# Results for crystals of space group R3m that contain oxygen: mean nearest-neighbour distance and minimum direct gap

The mean nearest-neighbour distance and minimum direct gap shown here for 18 crystals of space group R3m that contain oxygen come from rev-vdW-DF2 calculations run in VASP 6.6.1. Unlike the other columns, the mean atomic mass is simply worked out from each formula.

```
crystal   mean atomic mass (u)  mean nearest-neighbour distance (Å)  minimum direct gap (eV)
Bi4Te3O3                 126.7                                2.702                    0.628
Bi2TeO2                  115.5                                2.574                    0.415
Bi2SeO2                  105.8                                2.522                    1.206
Bi2SO2                    96.4                                2.490                    1.553
As2TeO2                   61.9                                2.372                    0.591
MgSn3O4                   55.6                                2.195                    1.401
MgSn7O8                   61.5                                2.177                    1.041
ZnSn3O4                   60.7                                2.153                    1.481
K2TaNbO6                  44.8                                2.124                    1.950
KIO3                      42.8                                2.066                    2.168
WO2                       71.9                                2.051                    1.496
AlGaO3                    28.9                                1.861                    1.932
MgSiO3                    20.1                                1.845                    0.351
VPb3PO8                   64.0                                1.822                    3.179
Pb3AsPO8                  65.8                                1.822                    3.178
InPO3                     38.8                                1.685                    1.099
NaPO3                     20.4                                1.659                    3.041
LiPO3                     17.2                                1.562                    3.288
```

- Among these, Bi4Te3O3 has the largest mean nearest-neighbour distance (2.702 Å) and LiPO3 has the smallest mean nearest-neighbour distance (1.562 Å).
- On the whole, a larger mean nearest-neighbour distance goes along with a higher mean atomic mass in this table.
- K2TaNbO6 doesn't follow this tendency: its mean nearest-neighbour distance is larger than that of Pb3AsPO8 (2.124 Å against 1.822 Å), yet its mean atomic mass is lower (44.8 u against 65.8 u).
- Here the mean nearest-neighbour distance rises steadily as one element moves down its group: Bi2SO2 2.490 Å, Bi2SeO2 2.522 Å, Bi2TeO2 2.574 Å.